# Survey of work function and surface energy across films with (110) faces that contain germanium

Calculations with PBEsol in SIESTA 5.4.2 provided the work function and surface energy of 11 films with (110) faces that contain germanium, which are presented in the following table.

```
crystal        crystal structure    film  work function (eV)  surface energy (J/m²)
BeCoNiGe(110)              F-43m   7.7 Å                4.84                  1.828
MoSiGe(110)                 C2/m   6.0 Å                4.79                  2.235
NiPtGe2(110)              Pmc2_1  12.4 Å                4.66                  1.411
FeCo2Ge(110)             Heusler   4.0 Å                4.55                  2.213
WSiGe(110)                  I4mm   4.6 Å                4.49                  2.214
ZnRu2Ge(110)              P4/mmm   4.2 Å                4.47                  2.105
CoNiSiGe(110)             Pmc2_1   8.4 Å                4.45                  1.970
NiGe(110)                   Pnma   7.2 Å                4.36                  1.963
WMoSi3Ge(110)               P4mm   4.6 Å                4.32                  2.396
TiSiGe(110)                 F222   8.4 Å                3.85                  2.199
LaAlGe(110)               I4_1md   7.7 Å                3.38                  1.167
```

The work function ranges from 3.38 eV for LaAlGe(110) to 4.84 eV for BeCoNiGe(110). Within this set, the surface energy offers no reliable guide to the work function.